In this exercise we work with 14 crystals that contain zinc, whose band gap, density and mean nearest-neighbour distance were computed at the PBEsol level in VASP. Keep in mind that the mean atomic mass follows from the formula alone.

```
crystal             mean atomic mass (u)  band gap (eV)  density (g/cm³)  mean nearest-neighbour distance (Å)
Rb2SrZnF6 (P4/mmm)                 43.79            4.4              4.1                                2.292
MgZnO2 (Amm2)                      30.42            1.8              5.3                                2.110
MgZn7Se2S6 (P3m1)                  52.02            1.5              4.2                                2.342
ZnP2 (P4_12_12)                    42.44            1.3              3.6                                2.226
Mg3Zn2CdTe6 (P31m)                 90.14            1.3              4.7                                2.697
Zn3MoN4 (P2_1)                     43.51            0.4              5.9                                1.877
Zn2Al5Cu3 (Cm)                     45.63            0.0              5.2                                2.477
Zn3Hg2Te3S2 (Cm)                  104.42            0.0              6.4                                2.557
Lu2Zn17 (R-3m)                     76.92            0.0              8.5                                2.570
MgZn2SnO4 (P3m1)                   42.22            0.0              5.3                                2.010
CsZn4As3 (P4/mmm)                  77.40            0.0              5.7                                2.657
Zn2Hg2Te3S (Pmm2)                 118.35            0.0              6.9                                2.558
Na6ZnSb2 (C2/m)                    49.65            0.0              3.0                                2.999
ZnGaAuSe3 (Cm)                     94.83            0.0              6.7                                2.439
```

The mean nearest-neighbour distance ranges from 1.877 Å for Zn3MoN4 up to 2.999 Å for Na6ZnSb2. Next, set mean nearest-neighbour distance against mean atomic mass. On the whole, the crystals with a larger mean nearest-neighbour distance are those with a higher mean atomic mass. Against the tendency, Na6ZnSb2 combines a larger mean nearest-neighbour distance than Zn3Hg2Te3S2 (2.999 Å against 2.557 Å) with a mean atomic mass that is lower (49.65 u against 104.42 u).